## Films that contain copper: calculated mean nearest-neighbour distance and surface energy

The table lists the mean nearest-neighbour distance and surface energy of 13 films that contain copper. All values were calculated with MEAM in LAMMPS.

```
crystal       crystal structure    film  mean nearest-neighbour distance (Å)  surface energy (J/m²)
Co2Cu(10-10)              P-3m1   6.4 Å                                2.439                  1.854
NiCu(001)                  C2/m  11.5 Å                                2.482                  1.738
CoCu(11-20)             WC type   5.0 Å                                2.420                  1.678
CuPd3(100)               I4/mmm   3.8 Å                                2.531                  1.620
CuPd(110)             CsCl type  14.7 Å                                2.516                  1.483
Ni3Cu4(100)                C2/m   8.2 Å                                2.465                  1.468
NiCu6(001)                 C2/m  15.0 Å                                2.510                  1.437
Cu3Pt(111)           Cu3Au type  10.6 Å                                2.581                  1.377
Cu4Pt(001)                 Immm  19.7 Å                                2.539                  1.370
Cu3Pd(111)           Cu3Au type   8.4 Å                                2.512                  1.292
CoCu3(111)           Cu3Au type   6.1 Å                                2.507                  1.284
Cu5Pt(010)                 Cmmm  10.8 Å                                2.554                  1.274
Cu2Pt(001)               I4/mmm   4.9 Å                                2.581                  1.183
```

Of the crystals listed, Co2Cu(10-10) has the highest surface energy, at 1.854 J/m². The lowest surface energy belongs to Cu2Pt(001), at 1.183 J/m². Where the surface energy is higher, the mean nearest-neighbour distance is usually smaller. One exception concerns CuPd3(100) and CoCu3(111). Of the two, CuPd3(100) has the higher surface energy, at 1.620 J/m² compared with 1.284 J/m². Its mean nearest-neighbour distance of 2.531 Å is nevertheless larger than the 2.507 Å found for CoCu3(111).